**Crystals of two elements compared by density of states near the Fermi level and maximum atomic spin moment**

Each row of the table belongs to one of 9 crystals of two elements and gives density of states near the Fermi level and maximum atomic spin moment, calculated with LDA in Elk 10.4.9. The crystal structures were relaxed beforehand with another method, PBE.

| crystal | structure | DOS within 0.2 eV of the Fermi level (states/eV per atom) | max. spin moment of an atom (μB) |
|---|---|---|---|
| MnCd | CsCl type | 0.993 | 3.6 |
| TiCo | CsCl type | 1.300 | 0.5 |
| FePt3 | Cu3Au type | 1.218 | 3.2 |
| CoSi | CsCl type | 0.975 | 0.4 |
| Mn3Al | Fm-3m | 1.564 | 0.6 |
| FeIr3 | Cu3Au type | 1.514 | 1.4 |
| AlFe3 | Fm-3m | 0.928 | 2.4 |
| GdZn | CsCl type | 1.232 | 7.0 |
| FeRh | CsCl type | 1.093 | 3.2 |

Across the table, the density of states near the Fermi level and the maximum atomic spin moment vary without a clear connection. FePt3 and GdZn have nearly the same density of states near the Fermi level, 1.218 states/eV per atom and 1.232 states/eV per atom, yet clearly different values of maximum atomic spin moment: 3.2 μB and 7.0 μB. With 7.0 μB, GdZn has the largest maximum atomic spin moment in the table, while CoSi has the smallest, 0.4 μB.